### Calculated Young's modulus, formation energy and elastic constant C33 of crystals that contain sulfur

Values: Young's modulus, formation energy and elastic constant C33 of 17 crystals that contain sulfur, obtained from r2SCAN calculations run in the unnamed plane-wave code.

| crystal | Young's modulus (GPa) | formation energy (eV/atom) | C33 (GPa) |
|---|---|---|---|
| NbVCS (R3m) | 226.85 | -0.8621 | 324.6 |
| Hf2SN2 (P6_3/mmc) | 206.08 | -2.0036 | 286.8 |
| Nb3S4 (P6_3/m) | 137.11 | -1.3274 | 195.0 |
| Ge3SeS2 (P-3m1) | 122.05 | -0.1462 | 114.6 |
| Cd3SeS2 (P-3m1) | 95.31 | -0.7107 | 124.7 |
| Cd2SeS (P4/mmm) | 93.63 | -0.6879 | 129.7 |
| KTiS2 (P-3m1) | 92.61 | -1.5619 | 138.7 |
| AlAgS2 (P3m1) | 90.57 | -0.8600 | 188.9 |
| Ga2S3 (R-3c) | 88.65 | -0.6555 | 169.8 |
| Sn3SeS2 (P-3m1) | 80.81 | -0.4079 | 83.0 |
| GaInS2 (P4/mmm) | 76.42 | -0.4874 | 140.0 |
| CuInS2 (I-42d) | 72.75 | -0.6595 | 96.0 |
| Ga2CdS4 (I-4) | 59.16 | -0.8685 | 60.0 |
| Li2CdSiS4 (I-4) | 49.94 | -1.1503 | 60.8 |
| MgCd5SeS5 (P31m) | 46.65 | -0.9488 | 91.2 |
| Cd4SeS3 (P3m1) | 44.71 | -0.8064 | 89.8 |
| MgHg4S5 (I-4m2) | 43.24 | -0.5113 | 67.7 |

NbVCS has the highest Young's modulus in the table, 226.85 GPa, and MgHg4S5 the lowest, 43.24 GPa. Crystals with a higher Young's modulus mostly have a higher elastic constant C33 as well. Compare Ge3SeS2 and Ga2S3: the Young's modulus is 122.05 GPa against 88.65 GPa, so higher for Ge3SeS2, but the elastic constant C33 of Ge3SeS2, 114.6 GPa, is lower than the 169.8 GPa of Ga2S3. Cd3SeS2 is another exception: its Young's modulus is higher than that of AlAgS2 (95.31 GPa against 90.57 GPa), yet its elastic constant C33 of 124.7 GPa is lower than the 188.9 GPa of AlAgS2. Averaged over the 6 crystals that contain cadmium, the Young's modulus is 64.90 GPa, against 112.47 GPa for the remainder. Some of these crystals exist only on paper, and calculations like these do not show which of them can be made.